For 9 crystals that contain silicon, the table gives the elastic constant C44, elastic constant C11 and transverse speed of sound as calculated with MACE-MPA-0+D3(BJ) in MACE 0.3.16.

| crystal | C44 (GPa) | C11 (GPa) | transverse speed of sound (km/s) |
|---|---|---|---|
| SnSiO4 (I-4) | 16 | 57.20 | 2.165 |
| BaSr2Si6N2O12 (P-3) | 33 | 158.80 | 3.104 |
| Mg2Si (antifluorite) | 34 | 106.58 | 4.130 |
| Be2SiGeP4 (I-4) | 75 | 144.15 | 4.221 |
| ZrHfSiGeO8 (I-4) | 78 | 397.00 | 3.749 |
| Sr2SiO4 (I4/mmm) | 79 | 227.15 | 4.064 |
| LuNbSi2O8 (I-4m2) | 88 | 388.62 | 4.064 |
| ScTaSi2O8 (I-4m2) | 91 | 386.04 | 4.291 |
| SiCO4 (F-43m) | 103 | 239.09 | 5.722 |

Crystals with a higher elastic constant C44 mostly have a higher transverse speed of sound as well. Compare LuNbSi2O8 with Be2SiGeP4: LuNbSi2O8 has the higher elastic constant C44, 88 GPa against 75 GPa, while its transverse speed of sound of 4.064 km/s is lower than the 4.221 km/s of Be2SiGeP4.